Here we look at 9 sheets that contain lead. Their energy above the bulk, mean nearest-neighbour distance and band gap were calculated in the unnamed code with r2SCAN+rVV10, and the table below shows the results.

```
crystal,form,energy above the bulk (J/m²),mean nearest-neighbour distance (Å),band gap (eV)
PbSnS2,5 layers,0.72,2.6246,0.0
SnPbTeSe2,2 layers,0.39,2.8395,0.0
SiPbTeC,2 layers,0.21,2.1325,0.2
PbBi2Te4,2 layers,0.29,3.1272,0.9
ZnPbO2,2 layers,0.41,2.0791,1.4
PbI2,3 layers,0.19,3.2364,2.7
PbBr2,4 layers,0.18,3.0413,2.9
SnPb3O4,single layer,0.42,2.2419,2.9
PbSeO3,2 layers,0.90,1.8299,3.8
```

If you plot the mean nearest-neighbour distance against the energy above the bulk, most points follow a falling trend, so a higher energy above the bulk usually means a smaller mean nearest-neighbour distance. Contrary to this tendency, PbSnS2 has a higher energy above the bulk than SiPbTeC (0.72 J/m² against 0.21 J/m²), while its mean nearest-neighbour distance is larger (2.6246 Å against 2.1325 Å).